Calculated change in volume per atom, distance to the site's neighbours and substitution energy of gallium-doped crystals

For 15 gallium-doped crystals, the change in volume per atom, distance to the site's neighbours and substitution energy were calculated with MACE-MPA-0, using MACE 0.3.16. The table collects the results.

```
crystal  crystal structure                                                               defect  change in volume (%)  mean distance to neighbours (Å)  substitution energy (eV)
Hf4Al3              P6/mmm                                           Ga-doped, cell of 28 atoms                -0.303                           2.9255                     -0.14
TiSb2               I4/mcm                                           Ga-doped, cell of 24 atoms                -0.595                           2.9218                      0.52
AlPt3           Cu3Au type                                           Ga-doped, cell of 32 atoms                 0.197                           2.7895                      1.01
MoSiGe                I4mm                                           Ga-doped, cell of 27 atoms                 0.705                           2.7132                      0.61
AlRh             CsCl type                                           Ga-doped, cell of 32 atoms                 0.889                           2.6761                      2.91
NbAlCo2            Heusler                                           Ga-doped, cell of 32 atoms                 0.129                           2.5918                      0.38
Cr3Si                Pm-3n                                           Ga-doped, cell of 32 atoms                 0.797                           2.5390                      1.15
PbF2                  Immm  Ga-doped, +1.6% biaxial strain in the (110) plane, cell of 24 atoms                 1.221                           2.5197                      1.25
MgZnSe2               P3m1                                           Ga-doped, cell of 36 atoms                -0.388                           2.5086                      0.55
AlP               wurtzite                                           Ga-doped, cell of 36 atoms                 0.088                           2.3826                      0.43
CoCl2                I-42d                                           Ga-doped, cell of 30 atoms                -0.064                           2.2264                     -1.53
ZnSiO3                 R3m                                           Ga-doped, cell of 35 atoms                -0.126                           2.0468                     -0.35
SiC                 P6_3mc                                           Ga-doped, cell of 32 atoms                 1.168                           2.0045                      1.60
Si3N4               P6_3/m                                           Ga-doped, cell of 28 atoms                 1.798                           1.8773                      3.08
CN                    Pnnm                                           Ga-doped, cell of 64 atoms                 2.399                           1.7702                      1.45
```

There is a tendency for the change in volume per atom to be larger in crystals whose substitution energy is higher. The tendency does not hold for Ga-doped TiSb2 and Ga-doped CoCl2. The substitution energy of Ga-doped TiSb2 is higher (0.52 eV against -1.53 eV), but its change in volume per atom is smaller (-0.595 % against -0.064 %). The highest substitution energy belongs to Ga-doped Si3N4 (3.08 eV), the lowest substitution energy to Ga-doped CoCl2 (-1.53 eV). Each defect is neutral. Atoms removed or added are exchanged with the pure elements, and the energies refer to this exchange.